## Computed formation energy, mean nearest-neighbour distance and density of crystals of three elements

Below are the formation energy, mean nearest-neighbour distance and density of 13 crystals of three elements. Every value was computed with SevenNet-0 using SevenNet 0.13.0.

| crystal | formation energy (eV/atom) | mean nearest-neighbour distance (Å) | density (g/cm³) |
|---|---|---|---|
| SrZn2Ge2 (I4/mmm) | −0.3886 | 2.7583 | 5.7 |
| Hg2AsBr (P3m1) | −0.0939 | 2.7515 | 8.0 |
| CaZn2Si2 (Imm2) | −0.2264 | 2.5866 | 4.1 |
| In2Ni3Pd (I4mm) | −0.1211 | 2.5769 | 9.0 |
| TiPbS3 (P4mm) | −0.9240 | 2.4186 | 4.7 |
| MnFeNi (P3m1) | 0.0017 | 2.4032 | 8.8 |
| Zr2HfN3 (Immm) | −1.7391 | 2.2733 | 9.2 |
| CuAsF4 (R-3m) | −1.4950 | 2.2055 | 4.7 |
| Zr2TiO6 (P-3m1) | −3.1488 | 2.1298 | 5.6 |
| Na4TeO5 (P-1) | −1.5672 | 2.1125 | 3.9 |
| MgSnO3 (I4/mcm) | −1.7817 | 2.0947 | 5.2 |
| HfSnO4 (I4_1/a) | −2.5571 | 2.0311 | 8.6 |
| ZrSiO4 (P4/nbm) | −2.9868 | 1.7675 | 5.1 |

On the whole, crystals with a higher formation energy also have a larger mean nearest-neighbour distance, though the trend is not strict. This does not hold for MnFeNi and SrZn2Ge2. The formation energy of MnFeNi is higher (0.0017 eV/atom against −0.3886 eV/atom), but its mean nearest-neighbour distance of 2.4032 Å is smaller than the 2.7583 Å of SrZn2Ge2. The mean nearest-neighbour distance is largest for SrZn2Ge2 and smallest for ZrSiO4, at 2.7583 Å and 1.7675 Å respectively.